**Computed maximum gap near the Fermi level and defect formation energy for a set of point defects in crystals that contain bismuth**

The table below lists the maximum gap near the Fermi level and defect formation energy of 11 point defects in crystals that contain bismuth, all calculated with rVV10 in VASP.

```
crystal       crystal structure                                             defect  max. gap near the Fermi level (eV)  defect formation energy (eV)
Bi2Sb2Te5S                   Cm                  Sb interstitial, cell of 31 atoms                                 0.3                          2.39
PbBi2Te4                   R-3m                       Pb vacancy, cell of 27 atoms                                 0.7                          1.95
GeBi2Sb2Te7                P3m1         Sb vacancy (site 2 of 2), cell of 35 atoms                                 0.4                          1.79
BiBrO                    P4/nmm                   H interstitial, cell of 25 atoms                                 2.0                          1.78
In2Bi2As3Br3                  –  Br vacancy (site 3 of 3), sheet, cell of 19 atoms                                 0.3                          1.63
SnBiSbTe4                  R-3m                       Sn vacancy, cell of 41 atoms                                 0.4                          1.34
GeBi4Te7                  P-3m1  Te-on-Bi antisite (site 1 of 2), cell of 36 atoms                                 0.3                          1.26
GeBiSbTe4                  R-3m         Ge vacancy (site 2 of 2), cell of 41 atoms                                 0.4                          1.07
GeBi2Te4                   R-3m  Bi-on-Te antisite (3-fold site), cell of 28 atoms                                 0.4                          0.68
GeBiSbS4                    R3m                  Cu interstitial, cell of 29 atoms                                 0.2                          0.53
GeBi3SbTe7                 P3m1                   O interstitial, cell of 37 atoms                                 0.4                         -0.66
```

Comparing the defect formation energy with the maximum gap near the Fermi level across the table reveals no clear trend. Of the crystals listed, the Sb interstitial in Bi2Sb2Te5S has the highest defect formation energy (2.39 eV), while the lowest defect formation energy belongs to the O interstitial in GeBi3SbTe7 (-0.66 eV).

Defect energies are stated for neutral defects, with atoms exchanged with the pure elements.